Crystals of space group Cmmm that contain oxygen: calculated volume per atom, Young's modulus and minimum optical phonon frequency

For this part of the work we calculated the volume per atom, Young's modulus and minimum optical phonon frequency of 10 crystals of space group Cmmm that contain oxygen, using SevenNet-l3i5 as implemented in SevenNet, and the results are collected in the table below.

| crystal | volume per atom (Å³) | Young's modulus (GPa) | min. optical phonon at Γ (cm⁻¹) |
|---|---|---|---|
| Ba3Nb2SnO9 | 14.572 | 191.6 | 72 |
| TaNb3O8 | 12.251 | 185.5 | 63 |
| BiVO4 | 12.927 | 165.1 | 79 |
| SiGeO4 | 8.785 | 382.2 | 190 |
| VGeO4 | 10.050 | 285.1 | 162 |
| VRuO4 | 10.705 | 159.4 | 102 |
| ZrSiO4 | 10.657 | 310.1 | 158 |
| HfSiO4 | 10.339 | 326.3 | 162 |
| PtRuO4 | 11.175 | 226.0 | 124 |
| VGaO4 | 10.291 | 199.4 | −194 |

As the Young's modulus becomes higher, the minimum optical phonon frequency generally becomes higher as well, though a few crystals may depart from this pattern. The comparison between VGaO4 and VRuO4 runs the other way. Although the Young's modulus of VGaO4 is higher, at 199.4 GPa against 159.4 GPa, its minimum optical phonon frequency is lower, at −194 cm⁻¹ against 102 cm⁻¹. Of all the entries, SiGeO4 shows the highest minimum optical phonon frequency, namely 190 cm⁻¹, and VGaO4 the lowest, namely −194 cm⁻¹.

In the phonon table below, a negative frequency stands for an imaginary one, which means the structure is not stable in this form.